The following table contains the distance to the site's neighbours and change in volume per atom of 11 point defects in crystals that contain aluminium. All values are calculated, using PET-OMat-S+D3(BJ) in UPET.

\begin{tabular}{lrrrr}
\hline
crystal & crystal structure & defect & mean distance to neighbours (Å) & change in volume (\%) \\
\hline
AlPO4 & I-4 & 20\% Si, −1.5\% biaxial strain in the (001) plane & 1.6275 & -0.3 \\
AlGaO3 & R-3 & 16.7\% N & 2.0122 & 2.4 \\
YAl2BiO6 & R32 & Ti-doped, cell of 40 atoms & 2.0288 & -0.6 \\
AlInO3 & R32 & 4.17\% N & 2.0391 & 0.5 \\
AlB3P4 & P-4m2 & 12.5\% Se & 2.1265 & 2.7 \\
YAl2N3 & P-3m1 & Zr-doped, cell of 24 atoms & 2.1959 & 3.7 \\
Na2AlInSi4O12 & C2 & Li-doped, cell of 40 atoms & 2.3312 & -0.9 \\
AlIn2N3 & Cm & 8.33\% Si & 2.3925 & 5.5 \\
AlGa5As3P3 & Cm & Sn-doped, cell of 36 atoms & 2.5470 & 1.6 \\
Mn4Al11 & P-1 & Cr-doped, cell of 30 atoms & 2.6055 & 0.7 \\
Al2GaAs3 & Imm2 & Te-doped, cell of 30 atoms & 2.6865 & 1.7 \\
\hline
\end{tabular}

Of the crystals in the table, Te-doped Al2GaAs3 has the largest distance to the site's neighbours (2.6865 Å) and AlPO4 with 20% Si the smallest (1.6275 Å). Within this set, the change in volume per atom shows no evident dependence on the distance to the site's neighbours.

For AlGaO3 with 16.7% N and Ti-doped YAl2BiO6 the distance to the site's neighbours is 2.0122 Å and 2.0288 Å, nearly equal, whereas the change in volume per atom is clearly different, 2.4 % and −0.6 %. Of the crystals in the table, 5 contain oxygen. Their mean distance to the site's neighbours is 2.0078 Å, while that of the other crystals is 2.4257 Å.